# Effective electron mass, band gap and formation energy of crystals of four elements

For 11 crystals of four elements, effective electron mass, band gap and formation energy were calculated with PBEsol in GPAW, and the table gives the results. The mean atomic mass column follows directly from each formula.

| crystal | electron mass (mₑ) | mean atomic mass (u) | band gap (eV) | formation energy (eV/atom) |
|---|---|---|---|---|
| BeGeAsP (I2_12_12_1) | 0.344 | 46.9 | 0.6 | -0.2159 |
| ZrCdAu6Se6 (R3) | 0.209 | 132.8 | 0.4 | -0.2430 |
| AlGaInAs3 (Pc) | 0.034 | 72.7 | 0.5 | -0.3004 |
| In4TeSeS2 (Pm) | 0.257 | 91.2 | 0.5 | -0.4338 |
| Mg2Cd3Te3Se2 (Cm) | 0.110 | 92.7 | 1.1 | -0.6698 |
| Na2SrSiS4 (P-42c) | 0.422 | 36.2 | 2.1 | -1.1981 |
| MgZnGe2O4 (P3m1) | 0.531 | 37.4 | 0.7 | -1.3322 |
| WMoTeO9 (P3m1) | 0.575 | 45.9 | 1.3 | -1.6495 |
| SiGe2SnO8 (C2/m) | 0.256 | 35.0 | 1.8 | -1.9571 |
| Sr2ZnWO6 (Fm-3m) | 1.588 | 52.0 | 2.8 | -2.5132 |
| LaAlSi2O7 (C2) | 0.484 | 30.4 | 4.6 | -2.9996 |

Band gap ranges from 0.4 eV for ZrCdAu6Se6 to 4.6 eV for LaAlSi2O7. A larger band gap tends to go with a lower formation energy, with some exceptions. Na2SrSiS4 and WMoTeO9 go against this tendency. The band gap of Na2SrSiS4 is 2.1 eV and that of WMoTeO9 is 1.3 eV, but the formation energy of Na2SrSiS4, -1.1981 eV/atom, is higher than that of WMoTeO9, -1.6495 eV/atom. Mean band gap: 2.8 eV for the 3 crystals that contain silicon, 1.0 eV for the others. Calculations of this kind do not establish that all of these crystals can be made. Some exist only on paper.